Crystals that contain palladium compared by longitudinal speed of sound, Young's modulus and minimum optical phonon frequency

We calculated the longitudinal speed of sound, Young's modulus and minimum optical phonon frequency of 8 crystals that contain palladium with PET-OMat-S, using UPET 0.3.1, and collect the values below.

```
crystal     structure  longitudinal speed of sound (km/s)  Young's modulus (GPa)  min. optical phonon at Γ (cm⁻¹)
NiAuPdSn         P3m1                               3.347                  46.81                               87
PdPt3            Pmmm                               3.870                 112.71                               71
CuPd3            Pmmm                               4.432                 121.73                               87
MnFePdPt         Pmm2                               4.595                 183.85                               98
MnCo2Pd2          R3m                               4.756                 144.43                               59
Ti4Pd7Ge6       Im-3m                               4.779                 106.75                              -75
CoNiPd           P3m1                               5.422                 212.52                               93
Co3PdSi3Ge         Pm                               6.155                 194.55                              127
```

The minimum optical phonon frequency is highest for Co3PdSi3Ge at 127 cm⁻¹ and lowest for Ti4Pd7Ge6 at -75 cm⁻¹. The Young's modulus and the minimum optical phonon frequency tend to move together. Where the Young's modulus is higher, the minimum optical phonon frequency is mostly higher too. MnCo2Pd2 and NiAuPdSn go against this tendency. MnCo2Pd2 has the higher Young's modulus (144.43 GPa against 46.81 GPa), yet its minimum optical phonon frequency, 59 cm⁻¹, is lower than that of NiAuPdSn, 87 cm⁻¹.

Negative entries in the phonon table stand for imaginary frequencies. Where they appear, the structure is not stable in this form.